The table gives calculated values for 10 crystals that contain palladium. It shows the maximum zone-centre phonon frequency without LO shift and Young's modulus. We used PBEsol in VASP 6.6.1 for all of them.

\begin{tabular}{lrrr}
\hline
crystal & structure & max. phonon at Γ, no LO shift (cm⁻¹) & Young's modulus (GPa) \\
\hline
Sr2PdSe3 & Immm & 269 & 59.17 \\
YPd2Pb & Heusler & 156 & 72.19 \\
Ag3Pd3Sn2 & Pmm2 & 188 & 91.21 \\
Fe3Pd & Cu3Au type & 292 & 113.07 \\
InCuPd2 & I4/mmm & 208 & 143.94 \\
TiPdGe & half-Heusler & 249 & 146.27 \\
ScPdSi & Pnma & 360 & 155.62 \\
Al3Pd5 & Cmmm & 362 & 188.30 \\
PdIrSi2 & Pmm2 & 372 & 226.47 \\
Be5Pd & F-43m & 871 & 321.71 \\
\hline
\end{tabular}

Crystals with a higher Young's modulus mostly have a higher maximum zone-centre phonon frequency without LO shift as well. This is a trend, not a strict rule. Ag3Pd3Sn2 and Sr2PdSe3 go against this trend. The Young's modulus of Ag3Pd3Sn2 is higher (91.21 GPa against 59.17 GPa). But its maximum zone-centre phonon frequency without LO shift is lower (188 cm⁻¹ against 269 cm⁻¹). In the table, the Young's modulus ranges from 59.17 GPa for Sr2PdSe3 to 321.71 GPa for Be5Pd. So Be5Pd has the highest Young's modulus and Sr2PdSe3 the lowest Young's modulus.